Calculated lattice parameter c, density, lattice parameter b and mean nearest-neighbour distance of crystals of space group Pmm2 that contain phosphorus

For 6 crystals of space group Pmm2 that contain phosphorus, we calculated the lattice parameter c, density, lattice parameter b and mean nearest-neighbour distance with TPSS in VASP 6.6.1, and the results are collected in the table below.

| crystal | c (Å) | density (g/cm³) | b (Å) | mean nearest-neighbour distance (Å) |
|---|---|---|---|---|
| BaPbPI | 8.510 | 4.25 | 5.250 | 2.997 |
| BaPbPBr | 8.124 | 4.09 | 5.252 | 2.931 |
| GaInAsP | 5.864 | 4.88 | 4.118 | 2.474 |
| InBAsP | 5.858 | 5.02 | 3.787 | 2.193 |
| AlGaSbP | 5.844 | 4.17 | 4.119 | 2.479 |
| AlInAsP | 5.832 | 4.18 | 4.123 | 2.468 |

Among the crystals listed, the largest lattice parameter b is found for BaPbPBr, at 5.252 Å, while InBAsP has the smallest, at 3.787 Å. Across the table, lattice parameter b and density broadly move in opposite directions.

Exceptions do occur. BaPbPI has a larger lattice parameter b than AlGaSbP (5.250 Å against 4.119 Å), yet its density is higher (4.25 g/cm³ against 4.17 g/cm³). Separating the 3 crystals that contain indium from the rest gives mean lattice parameters b of 4.009 Å and 4.874 Å, respectively.